This table reports the surface energy and mean nearest-neighbour distance of 17 films with (11-20) faces, calculated with PET-OMat-S using UPET.

| crystal | crystal structure | film | surface energy (J/m²) | mean nearest-neighbour distance (Å) |
|---|---|---|---|---|
| SiGeC(11-20) | P3m1 | 5.0 Å | 1.1 | 1.97 |
| CdMoSnO6(11-20) | P312 | 5.3 Å | 0.7 | 1.89 |
| MnFeSe2(11-20) | P-3m1 | 7.6 Å | 0.4 | 2.43 |
| MoGeC2(11-20) | P3m1 | 4.8 Å | 1.6 | 1.97 |
| Ga4InSb5(11-20) | R3m | 8.9 Å | 0.4 | 2.70 |
| CdZnS2(11-20) | P3m1 | 7.9 Å | 0.3 | 2.36 |
| ZnSiP2(11-20) | R3m | 7.5 Å | 0.6 | 2.24 |
| InAg(11-20) | WC type | 9.7 Å | 0.4 | 2.88 |
| FeCo(11-20) | R-3m | 6.2 Å | 2.5 | 2.41 |
| Sc2V(11-20) | P-6m2 | 7.0 Å | 1.3 | 2.77 |
| Hf2CN(11-20) | R-3m | 8.0 Å | 2.9 | 2.18 |
| GaInAs2(11-20) | R3m | 6.2 Å | 0.5 | 2.53 |
| Hf(11-20) | hcp | 9.6 Å | 1.8 | 3.05 |
| Si3C(11-20) | R3m | 4.9 Å | 1.1 | 1.98 |
| KBiS2(11-20) | R-3m | 10.4 Å | 0.4 | 2.84 |
| AlCu(11-20) | WC type | 9.7 Å | 1.2 | 2.52 |
| YTaBe2Si2(11-20) | P-3m1 | 3.7 Å | 1.9 | 2.39 |

Here the mean nearest-neighbour distance and the surface energy appear to be largely unrelated. At the upper end of the range of mean nearest-neighbour distance lies Hf(11-20) with 3.05 Å, and at the lower end CdMoSnO6(11-20) with 1.89 Å. For MnFeSe2(11-20) and YTaBe2Si2(11-20), the mean nearest-neighbour distance is nearly identical (2.43 Å and 2.39 Å), whereas the surface energy differs markedly (0.4 J/m² and 1.9 J/m²).